### A table of Young's modulus and mean nearest-neighbour distance for crystals of space group Pm-3m

This table summarizes Young's modulus and mean nearest-neighbour distance of 10 crystals of space group Pm-3m, as computed at the r2SCAN level with VASP.

```
crystal,Young's modulus (GPa),mean nearest-neighbour distance (Å)
K4I3Cl,18,3.472
K4ICl3,23,3.276
Pb4Te3S,68,3.204
Sb,72,3.086
Ge,80,2.676
Ca3SiN,103,2.595
Sc3SnC,207,2.453
Ti4CN3,522,2.130
Mg3CuO4,286,2.096
LaB6,333,1.859
```

Across the set, Young's modulus spans 18 GPa (K4I3Cl) to 522 GPa (Ti4CN3). Crystals with a larger mean nearest-neighbour distance tend to have a lower Young's modulus. For Ti4CN3 and Mg3CuO4, the trend is reversed: 2.130 Å against 2.096 Å in mean nearest-neighbour distance, but 522 GPa against 286 GPa in Young's modulus, so the Young's modulus of Ti4CN3 is higher. Nearly the same mean nearest-neighbour distance (2.130 Å, 2.096 Å) does not imply similar Young's modulus, as Ti4CN3 (522 GPa) and Mg3CuO4 (286 GPa) show.